We report the outward shift of the neighbours and maximum shift of a host atom of 18 point defects in crystals that contain carbon. The values were obtained from PET-OMat-S calculations in UPET.

<table>
<tr><th>crystal</th><th>crystal structure</th><th>defect</th><th>mean outward shift of neighbours (Å)</th><th>max. shift of a host atom (Å)</th></tr>
<tr><td>Si4GeC3</td><td>P6_3mc</td><td>Si vacancy (site 1 of 2), cell of 31 atoms</td><td>0.266</td><td>0.440</td></tr>
<tr><td>Si5Ge2C3</td><td>Cm</td><td>Si-on-C antisite (site 1 of 3), cell of 30 atoms</td><td>0.299</td><td>0.409</td></tr>
<tr><td>Si4SnC5</td><td>P3m1</td><td>Si vacancy (site 2 of 4), cell of 29 atoms</td><td>0.330</td><td>0.378</td></tr>
<tr><td>Si4Ge3C</td><td>R3m</td><td>Si vacancy (site 1 of 4), cell of 31 atoms</td><td>−0.251</td><td>0.345</td></tr>
<tr><td>Si5C</td><td>P-6m2</td><td>Si-on-C antisite, cell of 36 atoms</td><td>0.304</td><td>0.311</td></tr>
<tr><td>MoSiC2</td><td>P6_3mc</td><td>Si vacancy, cell of 31 atoms</td><td>0.207</td><td>0.273</td></tr>
<tr><td>NbC</td><td>rock salt</td><td>C vacancy, cell of 53 atoms</td><td>0.108</td><td>0.108</td></tr>
<tr><td>HfTi2Si3C6</td><td>P31m</td><td>Hf-on-Ti antisite, cell of 36 atoms</td><td>0.095</td><td>0.107</td></tr>
<tr><td>Zr4CN3</td><td>P4/mmm</td><td>N vacancy (site 2 of 2), +2.4% biaxial strain in the (001) plane, cell of 31 atoms</td><td>0.083</td><td>0.090</td></tr>
<tr><td>Hf5CN4</td><td>R-3m</td><td>Hf vacancy (site 3 of 3), cell of 29 atoms</td><td>0.080</td><td>0.082</td></tr>
<tr><td>Nb2C</td><td>CdI2 type</td><td>Nb vacancy, cell of 26 atoms</td><td>0.077</td><td>0.077</td></tr>
<tr><td>Hf4C3N</td><td>R-3m</td><td>C vacancy (site 1 of 2), cell of 31 atoms</td><td>0.066</td><td>0.077</td></tr>
<tr><td>SiC</td><td>zinc blende</td><td>C vacancy, cell of 53 atoms</td><td>0.068</td><td>0.068</td></tr>
<tr><td>Ti2CN</td><td>R-3m</td><td>Ti vacancy (next to 6 C), cell of 31 atoms</td><td>0.041</td><td>0.055</td></tr>
<tr><td>HfTiC2</td><td>R-3m</td><td>Hf-on-Ti antisite, cell of 28 atoms</td><td>0.044</td><td>0.045</td></tr>
<tr><td>Ti3NbAl2C2</td><td>P3m1</td><td>Nb-on-Ti antisite (site 3 of 3), cell of 32 atoms</td><td>0.013</td><td>0.038</td></tr>
<tr><td>SnC</td><td>wurtzite</td><td>C vacancy, cell of 35 atoms</td><td>−0.028</td><td>0.035</td></tr>
<tr><td>TaWC</td><td>P3m1</td><td>W-on-Ta antisite, cell of 27 atoms</td><td>0.006</td><td>0.019</td></tr>
</table>

In most cases, the crystals with the larger maximum shift of a host atom also have the larger outward shift of the neighbours. The tendency does not hold for the Si vacancy in Si4Ge3C and the Nb vacancy in Nb2C. Although the Si vacancy in Si4Ge3C has a larger maximum shift of a host atom, 0.345 Å compared with 0.077 Å, its outward shift of the neighbours of −0.251 Å is smaller than the 0.077 Å of the Nb vacancy in Nb2C.